Crystals that contain hafnium: effective hole mass, band gap and volume per atom

The table below lists the calculated effective hole mass, band gap and volume per atom of 13 crystals that contain hafnium. All values were obtained with TPSS in VASP.

```
crystal            structure  hole mass (mₑ)  band gap (eV)  volume per atom (Å³)
HfO2                  Pca2_1            1.88            4.5                11.119
HfO2                    Pbca            1.71            4.4                13.111
Sr2HfGeO6              Fm-3m            1.14            4.4                12.557
Sr2ZrHfO6               I4/m            2.31            4.0                13.920
Sr3Hf2SnO9            P4/mmm            1.32            3.0                13.948
HfTiO4                I4_1md            2.13            2.4                11.613
ZrHfTi6O16              Pmmm            2.28            2.0                11.164
HfSnO3      cubic perovskite            0.39            1.8                13.964
HfS2                  Pca2_1            0.37            1.2                19.689
HfSiC2                  P3m1            0.90            1.2                13.176
HfSi2C3               P6_3mc            0.50            0.9                12.178
HfSe2                 Pca2_1            0.27            0.9                22.836
Hf2SeN2                P-3m1            0.38            0.7                15.018
```

- Of all entries, Hf2SeN2 shows the smallest band gap, 0.7 eV, and HfO2 (Pca2_1) the largest, 4.5 eV.
- The effective hole mass and the band gap tend to rise together: a larger effective hole mass usually comes with a larger band gap.
- Against this trend, ZrHfTi6O16 has a larger effective hole mass than Sr2HfGeO6 (2.28 mₑ versus 1.14 mₑ), and still the band gap of ZrHfTi6O16 is smaller: 2.0 eV against 4.4 eV.
- Among the entries, 8 contain oxygen. Their mean band gap is 3.3 eV, compared with 1.0 eV for the rest.